Data on electron affinity, minimum direct gap and ionisation energy for films with (110) faces

The table lists the electron affinity, minimum direct gap and ionisation energy of 7 films with (110) faces, calculated with optB88-vdW in SIESTA. The structures used here were obtained from an earlier relaxation with PBEsol.

| crystal | crystal structure | film | electron affinity (eV) | minimum direct gap (eV) | ionisation energy (eV) |
|---|---|---|---|---|---|
| Sc3Al2N5(110) | I4/mmm | 8.7 Å | 2.70 | 0.9 | 3.65 |
| MgCdTe2(110) | I-42d | 4.6 Å | 3.16 | 2.6 | 5.77 |
| Ta2O5(110) | Cmmm | 7.4 Å | 3.96 | 3.4 | 6.61 |
| InN(110) | zinc blende | 3.5 Å | 4.30 | 1.3 | 5.57 |
| ZnSnSb2(110) | I-42d | 4.4 Å | 4.30 | 0.8 | 4.83 |
| SiO2(110) | – | 9 Å, O at the surface | 4.40 | 3.6 | 7.96 |
| TaGaO4(110) | I4_1/amd | 6.8 Å | 4.64 | 3.1 | 7.74 |

The minimum direct gap spans from 0.8 eV for ZnSnSb2(110) to 3.6 eV for SiO2(110). A larger minimum direct gap mostly goes with a higher ionisation energy. Sc3Al2N5(110) departs from this trend: its minimum direct gap of 0.9 eV exceeds the 0.8 eV of ZnSnSb2(110), yet its ionisation energy of 3.65 eV is lower than the 4.83 eV of ZnSnSb2(110).